**Distance to the site's neighbours and change in volume per atom for a set of point defects in crystals that contain phosphorus**

The table lists distance to the site's neighbours and change in volume per atom for 11 point defects in crystals that contain phosphorus. All values were calculated with PBE in Quantum ESPRESSO 7.5.

```json
[
  {"crystal": "Au2PbP2", "crystal structure": "Cmcm", "defect": "25% Al", "mean distance to neighbours (Å)": 3.154, "change in volume (%)": -1.4},
  {"crystal": "In2SbP", "crystal structure": "Pmm2", "defect": "12.5% Te", "mean distance to neighbours (Å)": 2.939, "change in volume (%)": 0.9},
  {"crystal": "Al3GaSb2P2", "crystal structure": "R3m", "defect": "25% Te", "mean distance to neighbours (Å)": 2.763, "change in volume (%)": 6.3},
  {"crystal": "GaP", "crystal structure": "I-4m2", "defect": "25% Sn, +2.4% biaxial strain in the (001) plane", "mean distance to neighbours (Å)": 2.629, "change in volume (%)": 5.5},
  {"crystal": "Ca2P", "crystal structure": "R-3m", "defect": "8.33% O, −1% biaxial strain in the (0001) plane", "mean distance to neighbours (Å)": 2.562, "change in volume (%)": -1.9},
  {"crystal": "Ga2In3As2P3", "crystal structure": "Cm", "defect": "Si-doped, cell of 30 atoms", "mean distance to neighbours (Å)": 2.521, "change in volume (%)": 0.4},
  {"crystal": "GaAlP2", "crystal structure": "P-4m2", "defect": "Mg-doped, cell of 24 atoms", "mean distance to neighbours (Å)": 2.511, "change in volume (%)": 1.5},
  {"crystal": "MoP", "crystal structure": "WC type", "defect": "25% Se, −0.8% biaxial strain in the (0001) plane", "mean distance to neighbours (Å)": 2.506, "change in volume (%)": 2.0},
  {"crystal": "Al2GaP3", "crystal structure": "P3m1", "defect": "16.7% Si", "mean distance to neighbours (Å)": 2.490, "change in volume (%)": 1.6},
  {"crystal": "GaBP2", "crystal structure": "R3m", "defect": "14.3% Si, +1% biaxial strain in the (0001) plane", "mean distance to neighbours (Å)": 2.327, "change in volume (%)": 0.9},
  {"crystal": "GaB2P3", "crystal structure": "I-4m2", "defect": "Si-doped, cell of 30 atoms", "mean distance to neighbours (Å)": 2.042, "change in volume (%)": 0.1}
]
```

For the distance to the site's neighbours, Si-doped GaB2P3 marks the low end of the table and Au2PbP2 with 25% Al the high end. Between the change in volume per atom and the distance to the site's neighbours, this table shows no clear connection. Averaged over the 7 crystals that contain gallium, the distance to the site's neighbours is 2.469 Å. The remaining crystals give 2.790 Å.